Below are the volume per atom, minimum direct gap and formation energy of 7 crystals of three elements, as calculated using r2SCAN+D4 in the unnamed code.

| crystal | structure | volume per atom (Å³) | minimum direct gap (eV) | formation energy (eV/atom) |
|---|---|---|---|---|
| Al2PN | Pmn2_1 | 14.517 | 0.68 | −0.9125 |
| CsTe2O6 | R-3m | 15.672 | 1.01 | −1.3330 |
| BaLi2Si4 | Ima2 | 23.176 | 1.28 | −0.2385 |
| Al2In3P5 | I-4m2 | 23.311 | 1.66 | −0.4965 |
| Ag2SO4 | Fddd | 13.469 | 1.96 | −1.0290 |
| ZnIn2O4 | spinel | 12.603 | 1.97 | −1.8003 |
| LiBeN | P2_1/c | 8.307 | 3.47 | −1.0312 |

The data suggest that the volume per atom is generally larger for crystals with a higher formation energy. Compare Ag2SO4 with CsTe2O6: formation energy −1.0290 eV/atom against −1.3330 eV/atom, volume per atom 13.469 Å³ against 15.672 Å³. Here the higher formation energy comes with a smaller volume per atom, contrary to the tendency.